## Screening of films that contain oxygen by work function and surface energy

Using Quantum ESPRESSO with PBE, we computed the work function and surface energy for a set of 12 films that contain oxygen, listed in the table that follows.

| crystal | crystal structure | film | work function (eV) | surface energy (J/m²) |
|---|---|---|---|---|
| Ti4O5(100) | I4/m | 9.9 Å | 2.5 | 1.201 |
| MnO(001) | rock salt | 13.3 Å | 3.1 | 0.524 |
| Ti2O(11-20) | CdI2 type | 7.4 Å | 3.2 | 2.135 |
| Zr2CO(10-10) | R-3m | 3.8 Å | 3.2 | 2.213 |
| Ti2O3(0001) | R-3c | 4.7 Å | 3.3 | 1.042 |
| LiCoO2(11-20) | R-3m | 7.1 Å | 4.4 | 2.132 |
| MgZnO2(010) | Cmmm | 3.9 Å | 4.8 | 3.096 |
| TiFe2O5(001) | Cmcm | 15.2 Å | 5.0 | 0.682 |
| TiWO4(010) | Cmmm | 6.9 Å | 5.1 | 0.694 |
| Ca3Cu2Cl2O4(101) | I4/mmm | 7.6 Å | 5.3 | 0.734 |
| InCuO2(10-10) | R-3m | 5.8 Å | 5.5 | 1.163 |
| HfSnO4(010) | Cmmm | 3.4 Å | 5.8 | 1.906 |

The work function spans from 2.5 eV for Ti4O5(100) up to 5.8 eV for HfSnO4(010). In this table, the work function and the surface energy show no clear relation to each other.